For 8 crystals of space group Cmcm that contain selenium, we calculated the band gap, volume per atom and density with r2SCAN as implemented in VASP 6.6.1. Unlike the other columns, the mean atomic mass was not calculated but taken from the formula.

\begin{tabular}{lrrrr}
\hline
crystal & mean atomic mass (u) & band gap (eV) & volume per atom (Å³) & density (g/cm³) \\
\hline
K2SeOF4 & 31.1 & 5.6 & 16.1 & 3.20 \\
Na2SeO4 & 27.0 & 4.2 & 13.6 & 3.29 \\
TaNbSe5 & 95.5 & 0.0 & 39.4 & 4.02 \\
CsLuCdSe3 & 109.5 & 2.7 & 31.4 & 5.80 \\
KAuSe & 105.0 & 2.2 & 30.0 & 5.80 \\
CuSe & 71.3 & 0.0 & 19.7 & 6.01 \\
RbAuSe & 120.5 & 2.1 & 33.0 & 6.06 \\
CsAuSe & 136.3 & 2.1 & 36.9 & 6.13 \\
\hline
\end{tabular}

The largest volume per atom in the table belongs to TaNbSe5, at 39.4 Å³, and the smallest volume per atom to Na2SeO4, at 13.6 Å³. On the whole, the volume per atom and the mean atomic mass rise together, with a larger volume per atom mostly matching a higher mean atomic mass.

TaNbSe5 and CsLuCdSe3 run against this tendency. TaNbSe5 has the larger volume per atom of the two (39.4 Å³ against 31.4 Å³), yet its mean atomic mass is lower (95.5 u against 109.5 u). The mean volume per atom is 33.3 Å³ among the 3 crystals that contain gold and 24.0 Å³ among the others.